# Calculated defect formation energy and maximum shift of a host atom of point defects in crystals that contain arsenic

For 13 point defects in crystals that contain arsenic, the defect formation energy and maximum shift of a host atom given below were calculated with PBEsol using the unnamed plane-wave code.

<table>
<tr><th>crystal</th><th>crystal structure</th><th>defect</th><th>defect formation energy (eV)</th><th>max. shift of a host atom (Å)</th></tr>
<tr><td>GaInAs2</td><td>P3m1</td><td>Ga-on-In antisite, cell of 36 atoms</td><td>-0.30</td><td>0.1</td></tr>
<tr><td>In3AsP2</td><td>Imm2</td><td>As-on-P antisite, cell of 30 atoms</td><td>0.05</td><td>0.1</td></tr>
<tr><td>In4SbAs3</td><td>Cm</td><td>Sb-on-As antisite (site 2 of 4), cell of 32 atoms</td><td>0.36</td><td>0.2</td></tr>
<tr><td>CdGeAs2</td><td>I-42d</td><td>As-on-Ge antisite, cell of 32 atoms</td><td>0.98</td><td>0.1</td></tr>
<tr><td>Ga3Sb2As</td><td>Imm2</td><td>H interstitial, cell of 31 atoms</td><td>1.37</td><td>0.5</td></tr>
<tr><td>Hf3As2S3</td><td>P-62m</td><td>As-on-S antisite, cell of 24 atoms</td><td>2.02</td><td>0.2</td></tr>
<tr><td>Al6SbAs5</td><td>P3m1</td><td>As-on-Al antisite (site 4 of 6), cell of 48 atoms</td><td>2.10</td><td>0.1</td></tr>
<tr><td>In7SbAs6</td><td>I-4m2</td><td>In vacancy (site 4 of 4), cell of 27 atoms</td><td>2.29</td><td>0.8</td></tr>
<tr><td>AlIn6As7</td><td>I-4m2</td><td>As interstitial, cell of 29 atoms</td><td>2.46</td><td>1.0</td></tr>
<tr><td>AlInSbAs</td><td>P3m1</td><td>In vacancy, cell of 35 atoms</td><td>3.06</td><td>0.4</td></tr>
<tr><td>Al4SbAs3</td><td>P-42m</td><td>Al-on-As antisite (site 2 of 2), +1.5% biaxial strain in the (001) plane, cell of 64 atoms</td><td>3.17</td><td>0.2</td></tr>
<tr><td>ScIrAs</td><td>P-62m</td><td>Ir interstitial, cell of 28 atoms</td><td>3.39</td><td>0.8</td></tr>
<tr><td>Y8SbAs3Te4</td><td>R-3m</td><td>Y interstitial, cell of 33 atoms</td><td>4.45</td><td>0.5</td></tr>
</table>

Of all entries, the highest defect formation energy belongs to the Y interstitial in Y8SbAs3Te4 (4.45 eV) and the lowest defect formation energy to the Ga-on-In antisite in GaInAs2 (-0.30 eV). Crystals with a higher defect formation energy generally have a larger maximum shift of a host atom as well. Take the As-on-Al antisite in Al6SbAs5 and the Sb-on-As antisite in In4SbAs3. The defect formation energy of the As-on-Al antisite in Al6SbAs5 is higher, 2.10 eV against 0.36 eV, but its maximum shift of a host atom, 0.1 Å, is smaller than that of the Sb-on-As antisite in In4SbAs3, 0.2 Å. Defect energies are stated for neutral defects, with atoms exchanged against the pure elements.